For 9 point defects in crystals that contain nitrogen we calculated the maximum gap near the Fermi level and maximum atomic spin moment with PBE in SIESTA 5.4.2, and the results are in the table below. All geometries were relaxed with LDA beforehand.

| crystal | crystal structure | defect | max. gap near the Fermi level (eV) | max. spin moment of an atom (μB) |
|---|---|---|---|---|
| AlBN2 | P-4m2 | N vacancy, −1.2% biaxial strain in the (001) plane, cell of 63 atoms | 2.025 | 0.2 |
| Si2N2O | Cmc2_1 | Cl-doped, cell of 30 atoms | 3.731 | 0.2 |
| HfSi2N4 | Pm | 12.5% Ga | 2.515 | 0.2 |
| Sc2InN3 | P-3m1 | N interstitial, +3% biaxial strain in the (0001) plane, cell of 25 atoms | 0.246 | 0.4 |
| SiGeN2O | Cc | N interstitial, cell of 31 atoms | 1.615 | 0.5 |
| Al5GaN6 | Cm | Al vacancy (site 5 of 5), cell of 35 atoms | 3.094 | 0.5 |
| Si9Ge3N16 | P1 | C-doped, cell of 28 atoms | 2.973 | 0.6 |
| Si3Ge3N8 | R3 | Ge vacancy, cell of 27 atoms | 2.458 | 0.6 |
| GaAlN2 | P3m1 | Al vacancy, cell of 35 atoms | 2.390 | 0.7 |

Cl-doped Si2N2O comes out with the largest maximum gap near the Fermi level, at 3.731 eV, while the N interstitial in Sc2InN3 has the smallest maximum gap near the Fermi level, at 0.246 eV. For these crystals, knowing the maximum atomic spin moment tells you little about the maximum gap near the Fermi level.